### Crystals of four elements: calculated effective hole mass and band gap

I ran rSCAN calculations in VASP 6.6.1 for 9 crystals of four elements, and the table gives the effective hole mass and band gap that came out of them. All structures come from an earlier relaxation with PBEsol. The mean atomic mass is not a result of the calculations. It follows from the formula.

<table>
<tr><th>crystal</th><th>structure</th><th>hole mass (mₑ)</th><th>mean atomic mass (u)</th><th>band gap (eV)</th></tr>
<tr><td>Mg2SiGeO6</td><td>R3</td><td>2.175</td><td>25</td><td>5.43</td></tr>
<tr><td>Rb2IBrO6</td><td>R3m</td><td>1.272</td><td>47</td><td>3.45</td></tr>
<tr><td>AlGaIn2O6</td><td>P-6m2</td><td>1.924</td><td>42</td><td>2.45</td></tr>
<tr><td>Mg2Cd4Se3S3</td><td>P3m1</td><td>0.483</td><td>69</td><td>1.66</td></tr>
<tr><td>Al2GaAsP2</td><td>P3m1</td><td>0.240</td><td>43</td><td>1.51</td></tr>
<tr><td>Be2Cd4Se3S3</td><td>P3m1</td><td>0.487</td><td>67</td><td>1.49</td></tr>
<tr><td>HgPb2Te2Se</td><td>P3m1</td><td>0.216</td><td>158</td><td>0.80</td></tr>
<tr><td>AgBiTeSe</td><td>R3m</td><td>0.288</td><td>131</td><td>0.74</td></tr>
<tr><td>Sr3NbAlO7</td><td>I4mm</td><td>1.335</td><td>41</td><td>0.44</td></tr>
</table>

A higher mean atomic mass usually goes with a smaller effective hole mass here. Compare Mg2Cd4Se3S3 with Al2GaAsP2. Although Mg2Cd4Se3S3 has the higher mean atomic mass, 69 u against 43 u, its effective hole mass of 0.483 mₑ is larger than that of Al2GaAsP2, 0.240 mₑ.

The largest effective hole mass in the table belongs to Mg2SiGeO6, at 2.175 mₑ, and the smallest to HgPb2Te2Se, at 0.216 mₑ. The 4 crystals that contain oxygen have a mean effective hole mass of 1.676 mₑ, the others one of 0.343 mₑ.

I should add that such calculations leave open whether each of these crystals can be made. Some of them exist only on paper.